This table holds calculated densities of states near the Fermi level for 16 crystals that contain iridium. The method was PBE, and the program was VASP. Structures come from an earlier relaxation with PBEsol. Mean atomic mass comes from the formula, not from the calculations.

```
crystal             mean atomic mass (u)  DOS within 0.2 eV of the Fermi level (states/eV per atom)
PtIrSi2 (P2_1/m)                   110.9                                                       0.13
NiIrGe2 (Pmn2_1)                    99.0                                                       0.19
PdIr3Si3Ge (Pm)                    105.0                                                       0.23
AlCdIr4B4 (C2/m)                    95.2                                                       0.24
Al4Cu5Ir (C2/m)                     61.8                                                       0.36
AlCuIr (P3m1)                       94.2                                                       0.44
PdIrSi (Amm2)                      108.9                                                       0.44
IrRuSiGe (P4mm)                     98.5                                                       0.47
TiIrSi2 (Pmn2_1)                    74.1                                                       0.52
BaSrIrO4 (I4mm)                     68.7                                                       0.53
Nb3IrSi4 (Pm)                       72.9                                                       0.54
TiIrSi2 (P2_1/m)                    74.1                                                       0.54
Cu5Ir (C2/m)                        85.0                                                       0.57
Ir3Mo3SiGe2 (P-6)                  115.3                                                       0.92
ScIr3 (Cu3Au type)                 155.4                                                       1.01
Co2NiIr (P3m1)                      92.2                                                       1.28
```

In this set, the density of states near the Fermi level does not follow the mean atomic mass. Of all entries, Co2NiIr shows the highest density of states near the Fermi level, 1.28 states/eV per atom. At the other end is PtIrSi2, with 0.13 states/eV per atom.